**Calculated effective electron mass and band gap of crystals that contain tantalum**

Calculations with PBE+U, run in GPAW 26.7.0, supplied the effective electron mass and band gap of the 7 crystals that contain tantalum collected in the table below. The crystal structures used here had previously been brought to equilibrium with PBEsol. The mean atomic mass listed in the table is not a result of the calculations. It follows directly from the chemical formula.

```
crystal    structure  electron mass (mₑ)  mean atomic mass (u)  band gap (eV)
Ta2CuAgO6        R32                 0.6                  62.9          1.430
NaTa2AgO6         R3                 0.5                  58.9          1.968
LiTa2AgO6         R3                 0.9                  57.3          2.208
CaTa2O6     P4_2/mnm                 2.3                  55.3          2.723
Li2TaAsO6        R-3                 0.7                  36.6          2.899
Ta2ZnO6     P4_2/mnm                 0.9                  58.1          2.922
Li2TaSbO6        R-3                 0.6                  41.3          3.136
```

The largest band gap in the table belongs to Li2TaSbO6, at 3.136 eV, while Ta2CuAgO6 sits at the other end with 1.430 eV. There is a general trend linking the two properties. Crystals whose mean atomic mass is higher mostly have a band gap that is smaller. Ta2ZnO6 and CaTa2O6 go against the tendency: Ta2ZnO6 has the higher mean atomic mass of the two (58.1 u against 55.3 u), while its band gap is larger (2.922 eV against 2.723 eV).